### Computed volume per atom, formation energy and density for crystals that contain carbon

The following 17 crystals that contain carbon are shown with volume per atom, formation energy and density. The calculations used SevenNet-l3i5 and were run in SevenNet 0.13.0. The mean atomic mass is not a calculated result. It follows from the formula.

```
crystal,structure,mean atomic mass (u),volume per atom (Å³),formation energy (eV/atom),density (g/cm³)
Y3CF5,P-62m,41.5,14.40,-2.8864,4.788
RbSrCO3F,P-6m2,36.0,17.30,-2.4564,3.456
SiSnCO6,P2,28.3,13.56,-1.6042,3.466
ZrHf2C3,Cmcm,80.7,12.78,-0.9533,10.487
Hf4CN,Cmmm,123.3,15.95,-0.9403,12.842
Ta7WCN5,Amm2,109.5,11.99,-0.7578,15.166
TiCrAsC,R3m,46.7,12.24,-0.6073,6.336
Nb2WCN2,Cm,68.3,11.08,-0.5861,10.237
ZrVC2,P4/nmm,41.5,11.22,-0.5015,6.147
TaCrCN,R3m,64.7,10.08,-0.4486,10.663
CrMoC,P3m1,53.3,11.42,-0.0736,7.750
Si16Ge3C,P1,34.0,19.81,0.0680,2.847
BaNa4CS,P-6m2,39.1,25.53,0.0910,2.540
Si2SnC3,Cmc2_1,35.2,12.11,0.1430,4.819
CrRuCN,P6_3mc,44.8,9.67,0.1494,7.691
Si2Ge2SnC,Imm2,55.4,19.55,0.1953,4.701
GeSnC14,P-4m2,22.5,7.60,1.0239,4.911
```

The mean atomic mass and the density tend to go together. A higher mean atomic mass usually comes with a higher density. One exception is BaNa4CS against GeSnC14. BaNa4CS has the higher mean atomic mass (39.1 u against 22.5 u), but its density is lower: 2.540 g/cm³ against 4.911 g/cm³. Although its atoms are heavier, BaNa4CS is less dense than GeSnC14. The volume per atom decides this. It is 25.53 Å³ for BaNa4CS and 7.60 Å³ for GeSnC14. Density equals mean atomic mass over volume per atom. Of these crystals, Ta7WCN5 has the highest density, at 15.166 g/cm³. BaNa4CS has the lowest density, at 2.540 g/cm³. Averaged over the 5 crystals that contain nitrogen, the density is 11.320 g/cm³. For the others it is 5.187 g/cm³.